The table below lists the surface energy and mean nearest-neighbour distance of 11 films with (001) faces, calculated with MEAM in LAMMPS.

```
crystal,crystal structure,film,surface energy (J/m²),mean nearest-neighbour distance (Å)
Mg(001),fcc,15.8 Å,0.798,3.181
CoCu5(001),P2/m,12.4 Å,1.195,2.520
Y(001),fcc,14.9 Å,1.754,3.534
Ni3Pt2(001),C2/m,4.1 Å,2.009,2.462
Co(001),Fd-3m,4.3 Å,2.045,2.293
Fe3Ni2(001),Immm,13.3 Å,2.186,2.462
Fe2Co2Ni(001),C2/m,5.5 Å,2.278,2.488
FeCo(001),P2/c,8.0 Å,2.344,2.402
Zr(001),fcc,4.5 Å,2.354,2.816
ZrAg(001),P4/nmm,13.1 Å,2.541,2.925
Mo(001),bcc,9.5 Å,2.942,2.723
```

Within this set, the surface energy does not follow the mean nearest-neighbour distance in any clear way. The mean nearest-neighbour distance hardly separates CoCu5(001) (2.520 Å) from Fe2Co2Ni(001) (2.488 Å). The surface energy does: 1.195 J/m² against 2.278 J/m². The highest surface energy in the table belongs to Mo(001), with 2.942 J/m². The lowest belongs to Mg(001), with 0.798 J/m².